Here are 7 crystals that contain osmium, with their elastic constant C11, formation energy and shear modulus as calculated with PBEsol using Quantum ESPRESSO 7.5.

| crystal | C11 (GPa) | formation energy (eV/atom) | shear modulus (GPa) |
|---|---|---|---|
| OsSi (CsCl type) | 611.67 | -0.41 | 143 |
| HfOs (CsCl type) | 438.73 | -0.67 | 127 |
| ZrOs2 (P6_3/mmc) | 438.15 | -0.37 | 98 |
| ZrOs (CsCl type) | 398.46 | -0.53 | 109 |
| OsO2 (rutile) | 332.96 | -0.99 | 97 |
| VOsSb (half-Heusler) | 269.93 | -0.03 | 53 |
| Ca2OsH6 (Fm-3m) | 130.64 | -0.67 | 44 |

Where the elastic constant C11 is higher, the shear modulus is mostly higher too. ZrOs2 and ZrOs go against this tendency. ZrOs2 has the higher elastic constant C11 (438.15 GPa against 398.46 GPa), yet its shear modulus is lower than that of ZrOs: 98 GPa compared with 109 GPa. OsSi tops the list for elastic constant C11 with 611.67 GPa, while Ca2OsH6 comes last with 130.64 GPa.